### Calculated Young's modulus and Debye temperature of crystals that contain aluminium

This section treats 14 crystals that contain aluminium. The table gives their Young's modulus and Debye temperature, each computed with MACE-MPA-0 in MACE 0.3.16.

```json
[
  {"crystal": "Y4AlN5", "structure": "C2/m", "Young's modulus (GPa)": 238, "elastic Debye temperature (K)": 574.03},
  {"crystal": "TiAlCoPt", "structure": "Pmmm", "Young's modulus (GPa)": 170, "elastic Debye temperature (K)": 352.15},
  {"crystal": "ZrAl2PbO6", "structure": "P4/mmm", "Young's modulus (GPa)": 274, "elastic Debye temperature (K)": 596.94},
  {"crystal": "GaAl3As4", "structure": "P3m1", "Young's modulus (GPa)": 88, "elastic Debye temperature (K)": 338.37},
  {"crystal": "Al3In3Bi2SbAs3", "structure": "Cm", "Young's modulus (GPa)": 36, "elastic Debye temperature (K)": 167.82},
  {"crystal": "AlCd2Cu", "structure": "Pm", "Young's modulus (GPa)": 46, "elastic Debye temperature (K)": 195.57},
  {"crystal": "Al2TeO6", "structure": "P4_2/mnm", "Young's modulus (GPa)": 294, "elastic Debye temperature (K)": 731.90},
  {"crystal": "Al2GaIn3As4P2", "structure": "C2", "Young's modulus (GPa)": 74, "elastic Debye temperature (K)": 283.67},
  {"crystal": "Al2Ga4SbAs5", "structure": "P3m1", "Young's modulus (GPa)": 79, "elastic Debye temperature (K)": 291.65},
  {"crystal": "ScAlGa4N6", "structure": "Cm", "Young's modulus (GPa)": 216, "elastic Debye temperature (K)": 595.15},
  {"crystal": "Th2AlAu3", "structure": "P-6m2", "Young's modulus (GPa)": 92, "elastic Debye temperature (K)": 190.87},
  {"crystal": "Al3CoAg2", "structure": "P3m1", "Young's modulus (GPa)": 100, "elastic Debye temperature (K)": 324.56},
  {"crystal": "Y3AlO", "structure": "Pm-3m", "Young's modulus (GPa)": 129, "elastic Debye temperature (K)": 395.10},
  {"crystal": "Al3GaIn2N6", "structure": "P1", "Young's modulus (GPa)": 230, "elastic Debye temperature (K)": 597.16}
]
```

- For the Debye temperature, Al2TeO6 marks the upper end of the table at 731.90 K, and Al3In3Bi2SbAs3 marks the lower end at 167.82 K.
- As a rule, though not without exception, the crystals with the higher Debye temperature also show the higher Young's modulus.
- Al2GaIn3As4P2 and Th2AlAu3 depart from the trend. With a Debye temperature of 283.67 K, Al2GaIn3As4P2 exceeds Th2AlAu3 (190.87 K), yet the Young's modulus of Al2GaIn3As4P2, 74 GPa, is lower than that of Th2AlAu3, 92 GPa.

Not every crystal in this set is known to be makeable, since calculations of this kind do not decide the question. Some exist only on paper.